Calculated density of states near the Fermi level, work function, mean nearest-neighbour distance and surface energy of films that contain aluminium

The density of states near the Fermi level, work function, mean nearest-neighbour distance and surface energy given here for 9 films that contain aluminium come from PBEsol calculations in GPAW.

| crystal | crystal structure | film | DOS within 0.2 eV of the Fermi level (states/eV per atom) | work function (eV) | mean nearest-neighbour distance (Å) | surface energy (J/m²) |
|---|---|---|---|---|---|---|
| AlBP2(100) | C2/m | 17.6 Å | 0.156 | 5.3 | 2.0053 | 0.8 |
| SrAl4(100) | I4/mmm | 13.2 Å | 0.301 | 3.7 | 2.7830 | 0.9 |
| Al3CuAg(11-20) | P3m1 | 8.4 Å | 0.334 | 4.5 | 2.5276 | 1.0 |
| Y2Al3As2(001) | C2/m | 14.0 Å | 0.338 | 3.7 | 2.7279 | 0.7 |
| Al2CoCu(100) | Pmn2_1 | 8.3 Å | 0.380 | 4.7 | 2.4188 | 1.6 |
| TiAl2(010) | Cmmm | 6.0 Å | 0.431 | 4.3 | 2.7213 | 1.8 |
| TiAl3(111) | Cu3Au type | 6.8 Å | 0.571 | 4.6 | 2.7348 | 1.2 |
| Al4CuRu(100) | P2_1/m | 4.1 Å | 0.745 | 4.5 | 2.4440 | 1.6 |
| VAl(11-20) | WC type | 8.2 Å | 1.185 | 4.0 | 2.5515 | 2.2 |

The mean nearest-neighbour distance mostly falls as the work function rises, being smaller in crystals whose work function is larger. The tendency fails for TiAl3(111) compared with VAl(11-20): work function 4.6 eV against 4.0 eV, yet mean nearest-neighbour distance 2.7348 Å against 2.5515 Å, so its mean nearest-neighbour distance is larger despite its larger work function.